# Crystals of space group P-3m1 that contain copper: longitudinal speed of sound, lattice parameter a and elastic constant C11

The table holds the longitudinal speed of sound, lattice parameter a and elastic constant C11 of 6 crystals of space group P-3m1 that contain copper. All values are my own calculations with PBE, run in VASP.

```
crystal    longitudinal speed of sound (km/s)  a (Å)  C11 (GPa)
NiCuTe2                                 3.944   4.14     131.85
ScInCu2O4                               5.853   3.30     182.79
CeCuGeH                                 4.825   4.17     196.26
ScGaCu2O4                               6.275   3.14     198.52
ScAlCu2O4                               6.850   3.07     214.50
Al3NiCu2                                5.934   4.17     238.17
```

Crystals with a higher longitudinal speed of sound mostly have a higher elastic constant C11 as well, though not without exceptions. ScInCu2O4 does not fit this: its longitudinal speed of sound is higher than that of CeCuGeH (5.853 km/s against 4.825 km/s), yet its elastic constant C11 is lower (182.79 GPa against 196.26 GPa).